The table below lists the maximum atomic spin moment, density of states near the Fermi level and degree of spin polarisation near the Fermi level of 9 crystals of four elements, as they were calculated with r2SCAN in the unnamed code. Before these calculations, the structures had been relaxed with a different method, PBE+D3(BJ).

```
crystal,structure,max. spin moment of an atom (μB),DOS within 0.2 eV of the Fermi level (states/eV per atom),degree of spin polarisation (%)
LaVTe2Se2,P-6m2,2.1,0.4,86.6
VMoTeS3,P3m1,0.8,0.3,61.5
VWTeS3,P3m1,0.8,0.3,60.0
V2TeSe2S,P3m1,1.0,0.3,52.5
VWSeS3,P3m1,0.9,0.1,51.9
Re2TeSe2S,P3m1,0.6,0.6,41.3
ScCuAsCl,R3m,0.2,0.5,39.6
NbVSnS6,Cm,1.2,0.3,31.5
ScVTe2Se2,P-6m2,1.4,0.5,25.0
```

The maximum atomic spin moment ranged from 0.2 μB for ScCuAsCl to 2.1 μB for LaVTe2Se2. The values of the maximum atomic spin moment were scattered without a clear pattern when set against the density of states near the Fermi level.